## Point defects in crystals that contain tungsten compared by density of states near the Fermi level and substitution energy

For 11 point defects in crystals that contain tungsten, we calculated the density of states near the Fermi level and substitution energy with PBEsol in Quantum ESPRESSO 7.5, and the results are listed in the table.

| crystal | crystal structure | defect | DOS within 0.4 eV of the Fermi level (states/eV per atom) | substitution energy (eV) |
|---|---|---|---|---|
| Mg2WB6 | P6/mmm | Cd-doped, cell of 36 atoms | 0.226 | 2.2 |
| TiW3C2N2 | P3m1 | P-doped, cell of 32 atoms | 0.358 | 2.0 |
| Ti2TaWN4 | P3m1 | C-doped, cell of 32 atoms | 0.419 | 1.3 |
| WSiGe | P4/nmm | As-doped, cell of 24 atoms | 0.221 | 1.0 |
| Al10WMo | P312 | Si-doped, cell of 36 atoms | 0.203 | 0.4 |
| WMo3N4 | P-3m1 | B-doped, cell of 32 atoms | 0.371 | 0.2 |
| W7Mo | C2/m | Zr-doped, cell of 24 atoms | 0.469 | -0.1 |
| ZrWCO | R3m | Ti-doped, cell of 28 atoms | 0.326 | -0.2 |
| WN | WC type | C-doped, cell of 36 atoms | 0.483 | -0.3 |
| Ta2RuW | P4/mmm | Ti-doped, cell of 32 atoms | 0.528 | -0.4 |
| AgW4 | I4/mmm | Au-doped, cell of 25 atoms | 0.814 | -0.8 |

Compare substitution energy and density of states near the Fermi level and you find that the higher the substitution energy, the lower the density of states near the Fermi level, in most but not all cases. The tendency does not hold everywhere. Take P-doped TiW3C2N2 and Si-doped Al10WMo: P-doped TiW3C2N2 has the higher substitution energy, 2.0 eV against 0.4 eV, but its density of states near the Fermi level of 0.358 states/eV per atom is higher than the 0.203 states/eV per atom of Si-doped Al10WMo. If we sort the table by substitution energy, Cd-doped Mg2WB6 comes out on top with 2.2 eV and Au-doped AgW4 at the bottom with -0.8 eV. The defects are neutral, and their energies are for atoms exchanged with the pure elements.